In the table I have put together the Young's modulus and mean nearest-neighbour distance of 12 crystals of space group P3m1. I calculated every value myself in CP2K at the PBE+D4 level.

| crystal | Young's modulus (GPa) | mean nearest-neighbour distance (Å) |
|---|---|---|
| In4TeSe2S | 37.56 | 2.6869 |
| Al4TeSe2S | 48.73 | 2.4744 |
| AlGaTeSe | 50.09 | 2.5281 |
| AlIn2Sb2P | 63.37 | 2.5958 |
| In3SbP2 | 63.50 | 2.6018 |
| Al2SbAs | 85.29 | 2.5186 |
| AlIn2AsP2 | 85.90 | 2.4957 |
| Al2InAs3 | 88.96 | 2.4815 |
| Al2GaAs3 | 105.02 | 2.4553 |
| AlBBiAs | 118.71 | 2.2606 |
| GaInN2 | 179.20 | 2.0071 |
| InBPN | 190.39 | 1.8198 |

I found the largest mean nearest-neighbour distance for In4TeSe2S, at 2.6869 Å, while the smallest belongs to InBPN, at 1.8198 Å. In general I found that a higher Young's modulus goes together with a smaller mean nearest-neighbour distance, but not in every case. An example that breaks the pattern is In3SbP2 compared with Al4TeSe2S. Its Young's modulus (63.50 GPa) is higher than that of Al4TeSe2S (48.73 GPa), and still its mean nearest-neighbour distance (2.6018 Å) is larger than the 2.4744 Å of Al4TeSe2S.